# Calculated density of states near the Fermi level and change in volume per atom of point defects in crystals that contain aluminium

The table lists the density of states near the Fermi level and change in volume per atom of 12 point defects in crystals that contain aluminium. All values were calculated with r2SCAN in the unnamed plane-wave code.

| crystal | crystal structure | defect | DOS within 0.4 eV of the Fermi level (states/eV per atom) | change in volume (%) |
|---|---|---|---|---|
| Al2Pd | antifluorite | 12.5% Pt | 0.4 | 0.033 |
| AlNi | CsCl type | In-doped, cell of 32 atoms | 0.4 | 3.663 |
| Al3AsN2 | I-4m2 | 20% Se, −0.75% biaxial strain in the (001) plane | 0.1 | 0.744 |
| TiAlMo2C2 | P6_3/mmc | 25% V | 0.4 | −1.524 |
| Al2Cu | I4/mcm | 6.25% Na | 0.3 | 2.681 |
| Al | fcc | 6.25% Ta | 0.4 | 0.205 |
| AlB2 | P6/mmm | Si-doped, cell of 24 atoms | 0.1 | 0.748 |
| Zr2Al4C5 | R-3m | N-doped, cell of 33 atoms | 0.1 | −0.932 |
| AlInIr6 | P4/mmm | Pd-doped, cell of 32 atoms | 0.9 | 0.126 |
| Al3Pt2 | P-3m1 | Zn-doped, cell of 45 atoms | 0.2 | 0.013 |
| TaNb3Al12 | P2/m | Ga-doped, cell of 32 atoms | 0.2 | 0.008 |
| AlRu | CsCl type | Pd-doped, cell of 32 atoms | 0.7 | 0.237 |

The largest change in volume per atom belongs to In-doped AlNi (3.663 %), the smallest change in volume per atom to TiAlMo2C2 with 25% V (−1.524 %). Knowing the density of states near the Fermi level of a crystal in this table says little about its change in volume per atom.